Net spin moments per atom of crystals that contain fluorine

For 8 crystals that contain fluorine we calculated the net spin moments per atom with r2SCAN, using GPAW, and the results are collected in the table below. The mean atomic mass is not a result of the calculations but follows directly from the formula.

| crystal | structure | mean atomic mass (u) | net moment per atom (μB) |
|---|---|---|---|
| VCuI2F | P2/m | 77.46 | 0.600 |
| NbCrF6 | I4/mmm | 32.36 | 0.375 |
| BaNiF4 | Cmc2_1 | 45.34 | 0.333 |
| CrF2 | P2_1/c | 30.00 | 1.333 |
| VTlAgF6 | F-43m | 53.02 | 0.111 |
| VCuBr2F | P2/m | 58.66 | 0.600 |
| NiAuF6 | P3 | 46.21 | 0.163 |
| FeSbO2F2 | C2/c | 41.27 | 0.000 |

At one end of the range sits CrF2, whose net spin moment per atom is 1.333 μB, and at the other end sits FeSbO2F2, with 0.000 μB. Across this set, knowing the net spin moment per atom of a crystal says little about its mean atomic mass.